Crystals of space group C2/m and their maximum atomic spin moment and formation energy

Each row of the table is one of 8 crystals of space group C2/m. The columns give the maximum atomic spin moment and formation energy. These are results of PBE+U calculations in VASP 6.6.1.

| crystal | max. spin moment of an atom (μB) | formation energy (eV/atom) |
|---|---|---|
| RbKMnF5 | 3.84 | −2.969 |
| Rb2LiNi3F12 | 1.07 | −2.370 |
| Na2LiCr6O13 | 2.69 | −1.976 |
| Rb4Cr2NiO6 | 2.87 | −1.609 |
| Cs2Rb4Mn2O5 | 4.42 | −1.463 |
| Mn2Co3NiO6 | 4.06 | −1.325 |
| RbMn2Tl7O6 | 4.45 | −0.978 |
| GdMg8In4 | 6.99 | −0.110 |

The formation energy ranges from −2.969 eV/atom for RbKMnF5 to −0.110 eV/atom for GdMg8In4. As a rule, a larger maximum atomic spin moment goes with a higher formation energy in this table. Not every pair follows the trend. For RbKMnF5, the maximum atomic spin moment is 3.84 μB and the formation energy is −2.969 eV/atom. For Na2LiCr6O13, they are 2.69 μB and −1.976 eV/atom. So RbKMnF5 has the larger maximum atomic spin moment but the lower formation energy. Split the table into two groups. The 5 crystals that contain rubidium have a mean formation energy of −1.878 eV/atom. The rest have a mean of −1.137 eV/atom.